**Minimum direct gap and effective electron mass for a set of crystals with the cubic perovskite structure**

The table lists the minimum direct gap and effective electron mass of 7 crystals with the cubic perovskite structure, calculated with r2SCAN in GPAW 26.7.0. The geometries come from an earlier relaxation with PBE. The calculations do not provide the mean atomic mass. It is obtained from the formula of each crystal.

```
crystal  minimum direct gap (eV)  mean atomic mass (u)  electron mass (mₑ)
CaTiO3                      2.79                  27.2                0.60
LaAlO3                      4.10                  42.8                0.55
SrZrO3                      4.20                  45.4                0.52
SrSnO3                      2.55                  50.9                0.21
CaHfO3                      4.59                  53.3                0.52
SrHfO3                      4.63                  62.8                0.50
LiPbI3                      1.68                 119.0                0.18
```

CaTiO3 shows the largest effective electron mass, 0.60 mₑ. At the other end, LiPbI3 has the smallest effective electron mass, 0.18 mₑ. There is a tendency for the mean atomic mass to be lower where the effective electron mass is larger. CaHfO3 and SrSnO3 run against this tendency. CaHfO3 has the larger effective electron mass of the two (0.52 mₑ against 0.21 mₑ), yet its mean atomic mass is higher (53.3 u against 50.9 u).